## A comparison of density, formation energy and volume per atom in crystals that contain palladium

The table below lists the density, formation energy and volume per atom of 12 crystals that contain palladium, calculated with PBE+D3(BJ) in VASP 6.6.1.

```
crystal	density (g/cm³)	formation energy (eV/atom)	volume per atom (Å³)
PdPtS4 (P2/m)	7.069	-0.38	16.826
PdPtS2 (C2/m)	8.885	-0.26	17.083
PdS2 (Pbca)	5.180	-0.37	18.224
Ti2AlPd3Cl2 (I-4m2)	5.824	-0.69	18.279
ZrPdWS6 (Cm)	5.727	-0.87	18.486
In4Pd3Sn (P4mm)	9.388	-0.33	19.838
Ta2PdSe3S3 (Cm)	7.380	-0.81	20.035
Ta2PdTe2S4 (Cm)	7.512	-0.73	20.921
PdPtAsI (R3m)	9.976	-0.12	20.946
PdPb2 (I4/mmm)	12.210	-0.15	23.610
PdPbBi (I4mm)	12.059	-0.22	23.987
Y2AlPd3I2 (I-4m2)	6.430	-0.92	25.110
```

The density ranges from 5.180 g/cm³ for PdS2 to 12.210 g/cm³ for PdPb2. On the whole, a higher formation energy is accompanied by a higher density. One departure from the trend concerns PdS2 and Ta2PdSe3S3. With -0.37 eV/atom against -0.81 eV/atom, PdS2 has the higher formation energy, but its density (5.180 g/cm³) is lower than that of Ta2PdSe3S3 (7.380 g/cm³).